# Point defects in crystals that contain molybdenum: defect formation energy, outward shift of the neighbours and density of states near the Fermi level

For 15 point defects in crystals that contain molybdenum, the defect formation energy, outward shift of the neighbours and density of states near the Fermi level were obtained from r2SCAN+D3(BJ) calculations carried out with the unnamed code, and the results are collected in the following table.

| crystal | crystal structure | defect | defect formation energy (eV) | mean outward shift of neighbours (Å) | DOS within 0.4 eV of the Fermi level (states/eV per atom) |
|---|---|---|---|---|---|
| NbMoN2 | P-6m2 | N vacancy, cell of 47 atoms | 0.5 | -0.06 | 0.412 |
| MoTe2 | P2_1/m | Te vacancy (site 1 of 4), cell of 23 atoms | 2.6 | -0.05 | 0.370 |
| Nb3Mo13 | Pm-3m | Nb vacancy, cell of 31 atoms | 3.9 | -0.04 | 0.619 |
| TiMoTe2Se2 | P3m1 | Se-on-Te antisite (next to 3 Mo), cell of 24 atoms | -0.6 | -0.04 | 0.296 |
| Mo3B2 | P4/mbm | Mo vacancy (6-fold site), cell of 29 atoms | 2.2 | -0.03 | 0.461 |
| NbWMo2S8 | Cm | S vacancy (site 1 of 8), cell of 23 atoms | 3.7 | -0.03 | 0.271 |
| ReMo3Se2S6 | Cm | Mo vacancy (site 2 of 3), cell of 23 atoms | 5.8 | -0.02 | 0.370 |
| TaMo3S8 | Pmm2 | S vacancy (site 1 of 4), cell of 23 atoms | 3.5 | -0.02 | 0.288 |
| ReMo3TeS7 | P3m1 | S vacancy (site 6 of 7), cell of 35 atoms | 3.3 | 0.01 | 0.243 |
| NbMoS4 | P-6m2 | Nb vacancy, −1.2% biaxial strain in the (0001) plane, cell of 23 atoms | 5.7 | 0.02 | 0.251 |
| NbW2MoS8 | Pmm2 | W vacancy (site 2 of 2), cell of 23 atoms | 6.9 | 0.04 | 0.550 |
| TaWMoS6 | P3m1 | S-on-W antisite, cell of 36 atoms | 6.5 | 0.06 | 0.334 |
| Ta2WMoS8 | Cm | S vacancy (site 7 of 8), cell of 23 atoms | 3.4 | 0.07 | 0.398 |
| TiTaMo2S8 | Pmm2 | Mo vacancy (site 2 of 2), cell of 23 atoms | 5.7 | 0.08 | 0.482 |
| TaWMo2S8 | Imm2 | Mo vacancy, cell of 23 atoms | 6.5 | 0.08 | 0.356 |

The defect formation energy ranges from -0.6 eV for the Se-on-Te antisite in TiMoTe2Se2 to 6.9 eV for the W vacancy in NbW2MoS8. A higher defect formation energy is usually accompanied by a larger outward shift of the neighbours in this table. An exception is the Mo vacancy in ReMo3Se2S6 compared with the S vacancy in Ta2WMoS8. Its defect formation energy is higher: 5.8 eV versus 3.4 eV. Its outward shift of the neighbours is smaller: -0.02 Å versus 0.07 Å. The Nb vacancy in Nb3Mo13 and the S vacancy in ReMo3TeS7 also run against the tendency: the defect formation energy is higher for the Nb vacancy in Nb3Mo13, at 3.9 eV compared with 3.3 eV, while the outward shift of the neighbours of the Nb vacancy in Nb3Mo13, -0.04 Å, is smaller than that of the S vacancy in ReMo3TeS7, 0.01 Å. The Mo vacancy in ReMo3Se2S6 and the Mo vacancy in TiTaMo2S8 have nearly the same defect formation energy, 5.8 eV and 5.7 eV, yet their outward shifts of the neighbours differ clearly, at -0.02 Å and 0.08 Å. The energies listed refer to neutral defects and to exchange of atoms with the pure elements.